We calculated the density of states near the Fermi level, distance to the site's neighbours and change in volume per atom of 8 point defects in crystals that contain silicon with MS2, using GPAW, and collected the results in the table.

```
crystal     crystal structure                     defect  DOS within 0.4 eV of the Fermi level (states/eV per atom)  mean distance to neighbours (Å)  change in volume (%)
Si2GeSn                  P3m1                     25% In                                                      0.142                             2.75                 4.544
Si2GeC                   P3m1                     25% Ga                                                      0.158                             2.40                 0.009
CaAl2Si2                P-3m1                     25% Ga                                                      0.184                             2.61                 1.488
NiPdSiGe                 Pmm2                     25% Sn                                                      0.283                             2.69                 3.245
TaSiC2                   P3m1                     25% As                                                      0.303                             2.35                15.780
Ti2W2SiC3               P-3m1                     25% Nb                                                      0.361                             2.22                 0.930
Ti2CoNiSi2             Pmn2_1                     25% Hf                                                      0.602                             2.76                 2.702
Ti3V2Si3             P6_3/mcm  W-doped, cell of 32 atoms                                                      0.631                             2.57                 0.635
```

W-doped Ti3V2Si3 has the highest density of states near the Fermi level, 0.631 states/eV per atom, and Si2GeSn with 25% In the lowest, 0.142 states/eV per atom. Sorting by change in volume per atom does not sort the crystals by density of states near the Fermi level in any clear way, so the two seem unrelated in this table.